Crystals of space group R32, with calculated formation energy and mean nearest-neighbour distance

For 13 crystals of space group R32 we calculated the formation energy and mean nearest-neighbour distance with r2SCAN, using the unnamed code, and collected the results in the table below.

| crystal | formation energy (eV/atom) | mean nearest-neighbour distance (Å) |
|---|---|---|
| BaSc2ZrO6 | −3.47 | 2.0626 |
| LaAl2RuO6 | −2.62 | 1.9747 |
| SrGeO3 | −2.14 | 2.0237 |
| Ba6Pt5O15 | −1.75 | 2.1676 |
| Zr3TeS2 | −1.47 | 2.6986 |
| Ta2VN3 | −1.32 | 2.1657 |
| Ba6Ni5S15 | −1.22 | 2.4789 |
| SrGeSe3 | −0.78 | 2.6859 |
| Sr3LaSi8 | −0.44 | 2.6681 |
| Sr3CaSi8 | −0.41 | 2.6547 |
| TaNb2C3 | −0.27 | 2.2628 |
| Ag5Sn | 0.01 | 2.9424 |
| Hf3W3Sb2 | 0.02 | 2.7215 |

The largest mean nearest-neighbour distance here is that of Ag5Sn, 2.9424 Å, and the smallest is that of LaAl2RuO6, 1.9747 Å. Across the table, a higher formation energy tends to go with a larger mean nearest-neighbour distance. TaNb2C3 and Zr3TeS2 are an example where the tendency fails: the formation energy of TaNb2C3 is higher (−0.27 eV/atom against −1.47 eV/atom), and still its mean nearest-neighbour distance, 2.2628 Å, is smaller than the 2.6986 Å found for Zr3TeS2.